Here we look at 11 crystals with the Heusler structure that contain nickel. For each one, the table gives the Fermi velocity and mean nearest-neighbour distance, calculated with PBEsol using Quantum ESPRESSO.

```
crystal,mean Fermi velocity (×10⁵ m/s),mean nearest-neighbour distance (Å)
Ni2CuAg,1.98,2.513
MgInNi2,5.70,2.638
TiZnNi2,3.53,2.507
Al2NiRh,4.94,2.537
NiCu2Sn,7.58,2.587
InNi2Sb,4.70,2.728
NiAg2Sn,6.54,2.763
TiNi2Cu,3.32,2.479
VNi2Si,2.85,2.442
Ni2ReSi,2.56,2.484
HfNi2Sb,6.42,2.692
```

In this table, a higher Fermi velocity mostly comes with a larger mean nearest-neighbour distance. We should read this as a tendency, since not every pair of crystals follows it. We can see an exception when we compare NiCu2Sn with InNi2Sb. NiCu2Sn has the higher Fermi velocity (7.58 ×10⁵ m/s against 4.70 ×10⁵ m/s), and yet its mean nearest-neighbour distance of 2.587 Å is smaller than the 2.728 Å of InNi2Sb. Of all the crystals in the table, NiAg2Sn has the largest mean nearest-neighbour distance, at 2.763 Å, and VNi2Si has the smallest mean nearest-neighbour distance, at 2.442 Å.